The formation energy, mean nearest-neighbour distance and lattice parameter c of 9 crystals of space group C2 that contain sulfur are collected here. Each value is the result of a calculation with HSE06 in the unnamed plane-wave code.

\begin{tabular}{lrrr}
\hline
crystal & formation energy (eV/atom) & mean nearest-neighbour distance (Å) & c (Å) \\
\hline
Li2Ga2Se3S & -1.07 & 2.376 & 5.76 \\
Li2ZnSiSe2S2 & -1.04 & 2.271 & 5.36 \\
Al2Cu2SeS3 & -0.94 & 2.296 & 5.42 \\
Al2Ag2Se3S & -0.80 & 2.393 & 5.91 \\
AlGaCu2Se2S2 & -0.78 & 2.324 & 5.47 \\
Ga2Cu2SeS3 & -0.71 & 2.317 & 5.45 \\
Ga4Cu2P2SeS3 & -0.63 & 2.334 & 5.40 \\
In2Cu2SeS3 & -0.63 & 2.390 & 5.62 \\
In2Cu2Te3S & -0.46 & 2.489 & 6.08 \\
\hline
\end{tabular}

Among these crystals, In2Cu2Te3S has the largest lattice parameter c (6.08 Å) and Li2ZnSiSe2S2 the smallest lattice parameter c (5.36 Å). Where the mean nearest-neighbour distance is larger, the lattice parameter c is mostly larger too. Ga4Cu2P2SeS3 and Ga2Cu2SeS3 go against this. Although Ga4Cu2P2SeS3 has the larger mean nearest-neighbour distance of the two (2.334 Å and 2.317 Å), its lattice parameter c of 5.40 Å is smaller than the 5.45 Å of Ga2Cu2SeS3. One element is exchanged down its group, and the lattice parameter c goes up with each exchange: Al2Cu2SeS3 5.42 Å, Ga2Cu2SeS3 5.45 Å, In2Cu2SeS3 5.62 Å.